For 8 crystals of space group P31m, the band gaps given below were obtained from HSE06 calculations carried out in the unnamed code. The calculations were performed on structures relaxed beforehand with PBE. Unlike the other columns, the mean atomic mass is determined by the formula alone and was not calculated.

```
crystal        band gap (eV)  mean atomic mass (u)
Hg6Te3SeS2              0.00                 144.1
Zn3Hg3Te2Se3S           0.62                 110.2
SiGe2Pb3C6              1.11                  72.3
Al6Sb3As2P              0.90                  59.0
Mg2Zn3CdSe3S3           2.39                  57.5
Al6As5P                 2.44                  47.3
Al5GaP6                 2.46                  32.5
Al5InN6                 4.20                  27.8
```

No crystal in the table exceeds the band gap of Al5InN6 (4.20 eV), and none falls below that of Hg6Te3SeS2 (0.00 eV). A higher mean atomic mass is, for most entries, accompanied by a smaller band gap. The trend does not hold for SiGe2Pb3C6 and Al6Sb3As2P. Although the mean atomic mass of SiGe2Pb3C6, 72.3 u, is higher than that of Al6Sb3As2P, 59.0 u, the band gap of SiGe2Pb3C6 (1.11 eV) is larger than that of Al6Sb3As2P (0.90 eV). The 4 crystals that contain aluminium have a mean band gap of 2.50 eV, compared with 1.03 eV for the others.